Films that contain zinc, calculated electron affinity, ionisation energy and band gap

The electron affinity, ionisation energy and band gap shown here for 14 films that contain zinc are calculated values. VASP was used, with PBE as the method. Prior to these calculations, the structures were relaxed with PBEsol.

```
crystal,crystal structure,film,electron affinity (eV),ionisation energy (eV),band gap (eV)
ZnTe(10-10),wurtzite,11.1 Å,3.4,5.11,1.718
Mg2Zn2TeSe3(11-20),–,"8 Å, Te at the surface",3.5,5.76,2.223
Zn2SeS(11-20),R3m,7.8 Å,3.6,5.84,2.244
ZnS(110),zinc blende,15.1 Å,3.6,6.01,2.403
MgZn2CdS4(11-20),P3m1,9.8 Å,3.6,5.98,2.366
MgZnCdTe3(10-10),P6_3mc,11.6 Å,3.7,5.29,1.610
ZnCdHgTe3(010),Imm2,9.0 Å,3.9,5.02,1.170
Mg2ZnCdO4(11-20),P3m1,8.3 Å,4.0,5.61,1.639
ZnSiN2(11-20),P3m1,7.6 Å,4.1,5.16,1.098
ZnHg4Se5(11-20),R3m,4.3 Å,4.1,5.38,1.314
ZnSe2(110),Pa-3,8.8 Å,4.2,5.15,0.923
MgZnCdO3(010),Cm,10.0 Å,4.3,5.65,1.311
ZnGeP2(110),I-42d,3.8 Å,4.4,5.66,1.308
ZnSiS3(010),Cc,5.6 Å,4.6,6.35,1.738
```

A tendency can be seen for the ionisation energy to be higher in crystals whose band gap is larger. An exception is found for ZnTe(10-10) and ZnGeP2(110): the band gap of ZnTe(10-10) is larger (1.718 eV against 1.308 eV), yet its ionisation energy is lower (5.11 eV against 5.66 eV). For ZnS(110), a band gap of 2.403 eV is calculated, which is the largest in the table. The smallest band gap is that of ZnSe2(110), 0.923 eV. ZnTe(10-10) and ZnSiS3(010) are almost alike in band gap (1.718 eV, 1.738 eV) but clearly apart in ionisation energy (5.11 eV, 6.35 eV).